The entries of the following table give the band gap, electron affinity and ionisation energy of 8 films with (100) faces, as computed with PBE+D3(BJ) in VASP. Before these calculations, the structures were relaxed with a different method, PBEsol.

```
crystal,crystal structure,film,band gap (eV),electron affinity (eV),ionisation energy (eV)
SiO2(100),P4_12_12,7.5 Å,5.71,2.3,8.0
InAgSe2(100),P4/nmm,7.9 Å,0.16,4.5,4.6
Ga2InN3(100),Cmc2_1,14.9 Å,1.20,4.8,6.0
ZnCd2SeS2(100),Imm2,8.1 Å,1.81,4.1,5.9
Al3GaInAs5(100),Imm2,8.1 Å,0.92,4.1,5.0
Rb2S3(100),Cmc2_1,7.4 Å,1.73,2.7,4.5
MgZnGe3O8(100),–,"10 Å, Zn at the surface",3.14,3.6,6.8
Rb2CdCl4(100),I4/mmm,13.0 Å,3.21,3.0,6.2
```

The band gap and the ionisation energy broadly rise together. Where the band gap is larger, the ionisation energy is usually higher too. The trend does not hold for every pair. For Rb2S3(100) the band gap is 1.73 eV, larger than the 0.92 eV of Al3GaInAs5(100), but the ionisation energy of Rb2S3(100) is 4.5 eV, which is lower than the 5.0 eV found for Al3GaInAs5(100). Averaged over the 3 crystals that contain indium, the band gap is 0.76 eV, compared with 3.12 eV for the others.